The table lists the maximum zone-centre phonon frequency without LO shift and mean nearest-neighbour distance of 13 crystals that contain cadmium. The values were calculated with PET-OMat-S in UPET.

| crystal | structure | max. phonon at Γ, no LO shift (cm⁻¹) | mean nearest-neighbour distance (Å) |
|---|---|---|---|
| MgCd | Fd-3m | 208 | 3.0543 |
| Na2Cd3Te4 | P-43m | 212 | 2.9442 |
| Cd2Ge | antifluorite | 95 | 2.8654 |
| LiMgCdPd | F-43m | 331 | 2.8237 |
| ZnCd3Te4 | P-43m | 153 | 2.7630 |
| LiInCdNi | F-43m | 348 | 2.7623 |
| MgCdTeSe | Pmm2 | 254 | 2.6927 |
| Mg4Cd4Se3S5 | R3m | 363 | 2.5357 |
| Cd2Ge2AsP3 | C2 | 355 | 2.4310 |
| ZrCdSeO2 | P4/mmm | 479 | 2.3629 |
| BaCd3O4 | Cmmm | 497 | 2.3196 |
| Zn3Cd2SnO6 | P3m1 | 522 | 2.0677 |
| Mg2Zn3CdO6 | R3 | 562 | 2.0102 |

Crystals with a larger mean nearest-neighbour distance mostly have a lower maximum zone-centre phonon frequency without LO shift. The tendency does not hold for MgCd and Cd2Ge. The mean nearest-neighbour distance of MgCd is larger: 3.0543 Å against 2.8654 Å. But its maximum zone-centre phonon frequency without LO shift is higher: 208 cm⁻¹ against 95 cm⁻¹. The mean nearest-neighbour distance of Cd2Ge and LiMgCdPd is nearly the same (2.8654 Å and 2.8237 Å). Their maximum zone-centre phonon frequency without LO shift values, 95 cm⁻¹ and 331 cm⁻¹, are clearly apart. MgCd has the largest mean nearest-neighbour distance in the table (3.0543 Å). The smallest belongs to Mg2Zn3CdO6 (2.0102 Å).